This brief covers 11 crystals of space group P3m1 that contain nitrogen. For each, it gives maximum zone-centre phonon frequency without LO shift and elastic constant C12. The values come from GFN1-xTB calculations run in tblite.

| crystal | max. phonon at Γ, no LO shift (cm⁻¹) | C12 (GPa) |
|---|---|---|
| B3P2N | 969.5 | 127.83 |
| B3SbAs2N2 | 929.8 | 145.08 |
| B2AsN | 906.1 | 163.79 |
| HfTi5CN5 | 580.2 | 157.62 |
| HfV5CN5 | 562.9 | 192.80 |
| Al4Ga2As5N | 557.7 | 56.53 |
| Al2Ga6As7N | 557.6 | 50.13 |
| Ga2In3AsN6 | 540.0 | 96.40 |
| Ga3InAsN3 | 471.8 | 54.62 |
| Al2Ga4As5N | 437.2 | 57.17 |
| Ga6As5N | 436.1 | 51.68 |

The elastic constant C12 spans from 50.13 GPa for Al2Ga6As7N to 192.80 GPa for HfV5CN5. The trend is positive. A higher maximum zone-centre phonon frequency without LO shift usually comes with a higher elastic constant C12. B3P2N goes against this trend. Its maximum zone-centre phonon frequency without LO shift is higher than that of HfV5CN5, 969.5 cm⁻¹ against 562.9 cm⁻¹. Yet its elastic constant C12 is lower, 127.83 GPa against 192.80 GPa. One more case is Al2Ga6As7N against Al2Ga4As5N. For maximum zone-centre phonon frequency without LO shift, Al2Ga6As7N has 557.6 cm⁻¹ and Al2Ga4As5N has 437.2 cm⁻¹. For elastic constant C12, Al2Ga6As7N has 50.13 GPa and Al2Ga4As5N has 57.17 GPa. Al2Ga6As7N thus combines the higher maximum zone-centre phonon frequency without LO shift with the lower elastic constant C12. HfV5CN5 and Al4Ga2As5N match closely in maximum zone-centre phonon frequency without LO shift (562.9 cm⁻¹, 557.7 cm⁻¹). They part clearly in elastic constant C12 (192.80 GPa, 56.53 GPa).